The table below lists the electron affinity, ionisation energy and minimum direct gap of 10 films that contain nitrogen, all calculated with HISS in the unnamed plane-wave code. Before the calculations reported here, each structure was relaxed with HSE06.

```
crystal        crystal structure    film  electron affinity (eV)  ionisation energy (eV)  minimum direct gap (eV)
ZnCN2(110)                 I-42d  15.5 Å                   2.293                    7.38                      5.5
TaZn2N3(100)              Cmc2_1   4.9 Å                   2.724                    6.39                      4.2
CdSiN2(010)               Pna2_1  13.3 Å                   3.271                    6.59                      3.7
Ca2PN3(001)                 Cmce   5.6 Å                   1.405                    5.03                      3.6
Zn2GaNO2(100)             Cmc2_1  14.4 Å                   3.155                    6.75                      3.6
GeN2(001)                   Pa-3  11.7 Å                   2.889                    5.85                      3.4
La2SeNF(110)                C2/m  15.1 Å                   1.825                    5.20                      3.4
ZrZnN2(11-20)               P3m1   4.9 Å                   1.741                    4.94                      3.3
Ba3ZnN2O(110)             P4/mmm  14.4 Å                   1.464                    3.03                      1.6
Ba2ZnAsN(010)             P2_1/m   8.3 Å                   1.799                    3.32                      1.5
```

The minimum direct gap is largest for ZnCN2(110) (5.5 eV) and smallest for Ba2ZnAsN(010) (1.5 eV). Broadly, where the ionisation energy is higher, the minimum direct gap is larger too. One exception is given by Zn2GaNO2(100) and TaZn2N3(100): the ionisation energy is higher for Zn2GaNO2(100) (6.75 eV) than for TaZn2N3(100) (6.39 eV), while the minimum direct gap is smaller for Zn2GaNO2(100) (3.6 eV) than for TaZn2N3(100) (4.2 eV). The tendency also fails for GeN2(001) compared with Ca2PN3(001). The ionisation energy of GeN2(001) is higher (5.85 eV against 5.03 eV), and yet its minimum direct gap is smaller than that of Ca2PN3(001) (3.4 eV against 3.6 eV).